### Calculated minimum direct gap, electron affinity and ionisation energy of films that contain selenium

Using VASP 6.6.1 with MS2, the minimum direct gap, electron affinity and ionisation energy were computed for 6 films that contain selenium. The table below summarises the results. Before these calculations, the structures had been relaxed using r2SCAN.

```
crystal         crystal structure    film  minimum direct gap (eV)  electron affinity (eV)  ionisation energy (eV)
Cd2SeS(11-20)                P3m1   8.4 Å                      2.0                     4.1                   6.144
MgCdSeS(11-20)               P3m1   6.2 Å                      2.7                     3.4                   6.099
CdSe(110)             zinc blende   6.6 Å                      1.7                     4.0                   5.768
Pb2SeS(11-20)                R-3m   8.6 Å                      1.5                     3.3                   4.711
CaSe(110)               rock salt  12.5 Å                      2.4                     2.2                   4.519
Na2Se(110)           antifluorite   4.8 Å                      2.6                     2.0                   4.501
```

On the whole, where the electron affinity was larger, the ionisation energy was higher too. One exception was CdSe(110), whose electron affinity of 4.0 eV was larger than the 3.4 eV of MgCdSeS(11-20), while its ionisation energy, 5.768 eV, was lower than that of MgCdSeS(11-20), 6.099 eV. Splitting the table gave a mean ionisation energy of 6.004 eV for the 3 crystals that contain cadmium and of 4.577 eV for the others. Of the crystals in the table, Cd2SeS(11-20) had the highest ionisation energy, at 6.144 eV, and Na2Se(110) the lowest, at 4.501 eV.